### Results for crystals of four elements: Fermi velocity and density of states near the Fermi level

We calculated the Fermi velocity and density of states near the Fermi level of 11 crystals of four elements with AM05, using VASP. The values are collected below. All calculations start from structures relaxed with r2SCAN. Unlike the other columns, the mean atomic mass needs no calculation and follows from the formula. A calculated structure is not proof that a crystal can be made. Several of the crystals here are known only from calculations.

```
crystal,structure,mean Fermi velocity (×10⁵ m/s),DOS within 0.2 eV of the Fermi level (states/eV per atom),mean atomic mass (u)
TiMoCN,R3m,5.2,0.398,42
ZrVSiC,R3m,2.6,0.759,46
TiMoSiC,R3m,3.4,0.776,46
NbVSiC,R3m,3.4,0.932,46
SrGeCO,P3m1,2.0,0.956,47
BaGeCO,P3m1,2.3,0.893,59
TaNbCN,P3m1,3.8,0.519,75
AlGaBiN,Pmm2,7.3,0.346,80
YNbCoAu,Amm2,3.4,0.547,109
LaLuBiAs,R3m,5.6,0.179,149
LaLuBiSb,R3m,5.9,0.164,161
```

- AlGaBiN has the highest Fermi velocity, at 7.3 ×10⁵ m/s. SrGeCO has the lowest, at 2.0 ×10⁵ m/s.
- The Fermi velocity and the density of states near the Fermi level tend to move in opposite directions: where the Fermi velocity is higher, the density of states near the Fermi level is usually lower.
- An exception appears with NbVSiC, whose Fermi velocity of 3.4 ×10⁵ m/s exceeds that of ZrVSiC (2.6 ×10⁵ m/s). Its density of states near the Fermi level, 0.932 states/eV per atom, is nevertheless higher than that of ZrVSiC, 0.759 states/eV per atom.
- The mean Fermi velocity is 6.3 ×10⁵ m/s for the 3 crystals that contain bismuth and 3.3 ×10⁵ m/s for all others.